# Table of transverse speed of sound and static permittivity for crystals of space group I-4 that contain selenium

The table lists the transverse speed of sound and static permittivity of 12 crystals of space group I-4 that contain selenium, all calculated with PBEsol in the unnamed plane-wave code.

| crystal | transverse speed of sound (km/s) | static relative permittivity |
|---|---|---|
| Al4SeC2S | 4.460 | 11.3 |
| BeSeO4 | 2.859 | 4.9 |
| AlCu2BSe4 | 2.687 | 10.7 |
| ZnAlGaSe4 | 2.315 | 10.0 |
| GaCuSiSe4 | 2.275 | 11.2 |
| AlAgSiSe4 | 2.085 | 9.8 |
| MgGa2Se4 | 2.047 | 9.8 |
| LiAl2AgSe4 | 2.040 | 8.4 |
| AlGaCdSe4 | 2.032 | 10.2 |
| Ga2CdSe4 | 1.953 | 11.0 |
| GaAgSiSe4 | 1.875 | 10.4 |
| CaMgGaAgSe4 | 1.445 | 8.9 |

The transverse speed of sound ranges from 1.445 km/s for CaMgGaAgSe4 to 4.460 km/s for Al4SeC2S. As far as this table goes, the transverse speed of sound does not follow the static permittivity in any clear way. Dividing the table by whether the crystals contain gallium gives a mean transverse speed of sound of 1.992 km/s for the 7 that do and 2.826 km/s for those that do not.